Calculated elastic constant C11, bulk modulus and volume per atom for elemental crystals

The rows hold 13 elemental crystals. Their elastic constant C11, bulk modulus and volume per atom are calculated values, obtained with MACE-MPA-0 in MACE.

| crystal | structure | C11 (GPa) | bulk modulus (GPa) | volume per atom (Å³) |
|---|---|---|---|---|
| Li | fcc | 13.29 | 12.9 | 20.00 |
| Pt | fcc | 292.77 | 250.2 | 15.72 |
| Bi | Pm-3m | 111.88 | 41.2 | 35.11 |
| Ru | fcc | 524.28 | 321.8 | 14.04 |
| In | fcc | 31.07 | 29.1 | 27.21 |
| Sn | fcc | 53.73 | 50.7 | 27.48 |
| Al | P6_3/mmc | 119.78 | 80.1 | 16.46 |
| Li | bcc | 21.86 | 17.1 | 20.17 |
| Co | fcc | 292.72 | 206.2 | 10.90 |
| Ag | fcc | 100.35 | 82.5 | 18.02 |
| Sb | R-3m | 71.28 | 36.9 | 32.37 |
| Sr | fcc | 21.06 | 14.2 | 54.80 |
| Sn | I4_1/amd | 69.40 | 45.6 | 28.44 |

The elastic constant C11 of Ru is the highest here, at 524.28 GPa. That of Li (fcc) is the lowest, at 13.29 GPa. Crystals with a higher elastic constant C11 tend to have a higher bulk modulus. Exceptions exist. Take Bi: its elastic constant C11, 111.88 GPa, is higher than that of Sn (fcc), 53.73 GPa. Yet its bulk modulus, 41.2 GPa, is lower than that of Sn (fcc), 50.7 GPa.